## A table of maximum gap near the Fermi level and substitution energy for point defects in crystals that contain selenium

For 12 point defects in crystals that contain selenium we calculated the maximum gap near the Fermi level and substitution energy with PBE, using Quantum ESPRESSO 7.5, and the results are collected in the table below.

| crystal | crystal structure | defect | max. gap near the Fermi level (eV) | substitution energy (eV) |
|---|---|---|---|---|
| Zr2SeO3 | Pmm2 | V-doped, cell of 24 atoms | 1.229 | 3.4 |
| Li3LaSeC | P3m1 | As-doped, cell of 24 atoms | 1.500 | 1.8 |
| Ge2Se3S | C2 | P-doped, +2% biaxial strain in the (100) plane, cell of 36 atoms | 1.107 | 1.5 |
| Bi2Sb4Te3Se6 | – | P-doped, sheet, cell of 30 atoms | 0.776 | 1.4 |
| MgZnSe2 | P3m1 | Br-doped, cell of 36 atoms | 1.245 | 1.3 |
| Zn3Se2S | P3m1 | Cl-doped, cell of 24 atoms | 1.189 | 1.1 |
| Zn4TeSe3 | P-43m | P-doped, cell of 32 atoms | 1.060 | 1.1 |
| ZnCd2SeS2 | P3m1 | In-doped, cell of 24 atoms | 0.317 | 0.7 |
| Zn2CdSeS2 | Imm2 | Cl-doped, cell of 30 atoms | 1.128 | 0.7 |
| Cd6Se5S | Cm | Br-doped, cell of 36 atoms | 0.527 | 0.4 |
| MgZn2HgSe4 | Pmm2 | Cl-doped, cell of 32 atoms | 0.753 | 0.3 |
| Cd4Te3Se | P3m1 | S-doped, cell of 32 atoms | 0.280 | -0.2 |

On the whole, crystals with a larger maximum gap near the Fermi level also tend to have a higher substitution energy, although the trend is not without exceptions. Cl-doped Zn2CdSeS2 and P-doped Bi2Sb4Te3Se6 go against this tendency: with a maximum gap near the Fermi level of 1.128 eV, Cl-doped Zn2CdSeS2 exceeds P-doped Bi2Sb4Te3Se6 (0.776 eV) in this respect, yet its substitution energy, 0.7 eV, is lower than that of P-doped Bi2Sb4Te3Se6, 1.4 eV. V-doped Zr2SeO3 and Br-doped MgZnSe2 differ little in maximum gap near the Fermi level, at 1.229 eV and 1.245 eV, but clearly in substitution energy, at 3.4 eV and 1.3 eV. The highest substitution energy in the table belongs to V-doped Zr2SeO3, at 3.4 eV, while S-doped Cd4Te3Se has the lowest, at -0.2 eV.